## Calculated net spin moment per atom and Fermi velocity of crystals of two elements

Using PW91 in FLEUR, we calculate the net spin moment per atom and Fermi velocity for each of 7 crystals of two elements. The table shows the values. All structures have already been relaxed with PBE, and we use them as they are.

| crystal | structure | net moment per atom (μB) | mean Fermi velocity (×10⁵ m/s) |
|---|---|---|---|
| InNi3 | Cu3Au type | 0.1 | 2.238 |
| MnPt3 | Cu3Au type | 1.1 | 3.890 |
| FePt2 | P-3m1 | 1.2 | 4.924 |
| Fe3Si | Fm-3m | 1.3 | 2.562 |
| Co3Pd | R-3m | 1.4 | 2.864 |
| InFe3 | Cu3Au type | 1.8 | 2.938 |
| FeCo | R-3m | 2.1 | 2.873 |

The net spin moment per atom does not follow the Fermi velocity in any clear way in this set. InNi3 gives the lowest Fermi velocity we find in this table, 2.238 ×10⁵ m/s, while FePt2 gives the highest Fermi velocity, 4.924 ×10⁵ m/s.